# Crystals that contain calcium compared by maximum instantaneous d-shell moment and maximum lasting d-shell moment

The rows hold 10 crystals that contain calcium. Their maximum instantaneous d-shell moment and maximum lasting d-shell moment are calculated values, obtained with PBEsol+DMFT in w2dynamics 1.1.5 on the bands of Quantum ESPRESSO 7.5. The geometries come from an earlier relaxation with PBEsol. The DMFT results are for the paramagnetic state at 600 K. The mean atomic mass is not a calculated result. It follows from the formula. A calculation like this says nothing about synthesis. Some of these crystals exist only on paper.

| crystal | structure | mean atomic mass (u) | max. instantaneous moment of a d shell (μB) | max. lasting moment of a d shell (μB) |
|---|---|---|---|---|
| CaMn2Sb2 | P-3m1 | 78.7 | 3.72 | 3.6 |
| CaCo2Si2 | I4/mmm | 42.8 | 1.35 | 0.1 |
| CaCoNiGe2 | I-4m2 | 60.6 | 1.42 | 0.3 |
| CaCo2O6 | P-31m | 28.2 | 1.99 | 1.4 |
| Ca2NiPtO6 | P-3m1 | 43.0 | 1.18 | 0.1 |
| CaMn2P2 | P-3m1 | 42.4 | 2.53 | 1.8 |
| CaMn2As2 | P-3m1 | 60.0 | 3.21 | 2.9 |
| CaMnAsF | P4/nmm | 47.2 | 4.43 | 4.3 |
| CaTiN2 | I-42d | 29.0 | 1.38 | 0.0 |
| CaMn2Bi2 | P-3m1 | 113.6 | 3.94 | 3.9 |

At the top for maximum lasting d-shell moment stands CaMnAsF, with 4.3 μB. At the bottom stands CaTiN2, with 0.0 μB. Where the maximum instantaneous d-shell moment is larger, the maximum lasting d-shell moment is mostly larger too. One exception is CaTiN2. Its maximum instantaneous d-shell moment is larger than that of Ca2NiPtO6, 1.38 μB against 1.18 μB. Yet its maximum lasting d-shell moment is smaller, 0.0 μB against 0.1 μB. The crystals that contain manganese, 5 of them, have a mean maximum lasting d-shell moment of 3.3 μB. For those that do not, it is 0.4 μB. Down one group of the periodic table: CaMn2P2 1.8 μB, CaMn2As2 2.9 μB, CaMn2Sb2 3.6 μB, CaMn2Bi2 3.9 μB. The maximum lasting d-shell moment rises at each step.